## Distance to the site's neighbours and density of states near the Fermi level across a set of point defects in crystals that contain indium

We calculated the distance to the site's neighbours and density of states near the Fermi level of 10 point defects in crystals that contain indium with PBEsol, using the unnamed code. The results are shown in the table below.

```
crystal   crystal structure                      defect  mean distance to neighbours (Å)  DOS within 0.4 eV of the Fermi level (states/eV per atom)
InNi3Sn2             P6/mmm  Ga-doped, cell of 36 atoms                             2.54                                                      0.434
InAg3            Cu3Au type  Pb-doped, cell of 32 atoms                             3.04                                                      0.294
In4Sn3Pb              I-42m  As-doped, cell of 32 atoms                             2.90                                                      0.517
In2Au          antifluorite                    12.5% Ag                             2.82                                                      0.370
In2Pt          antifluorite  Hg-doped, cell of 24 atoms                             2.81                                                      0.404
BaIn9Ir2             P6/mmm  Zn-doped, cell of 24 atoms                             3.02                                                      0.238
Sc3InN                Pm-3m  Cd-doped, cell of 35 atoms                             3.11                                                      0.435
In3Ag              P6_3/mmc  Co-doped, cell of 24 atoms                             2.76                                                      0.477
In5P3N2                 R3m  Pb-doped, cell of 30 atoms                             2.22                                                      0.110
In4Ag3Sb                 Pm                    8.33% Pb                             3.21                                                      0.365
```

The density of states near the Fermi level and the distance to the site's neighbours show no clear connection in these results. Of all the crystals in the table, As-doped In4Sn3Pb has the highest density of states near the Fermi level, at 0.517 states/eV per atom, and Pb-doped In5P3N2 has the lowest density of states near the Fermi level, at 0.110 states/eV per atom.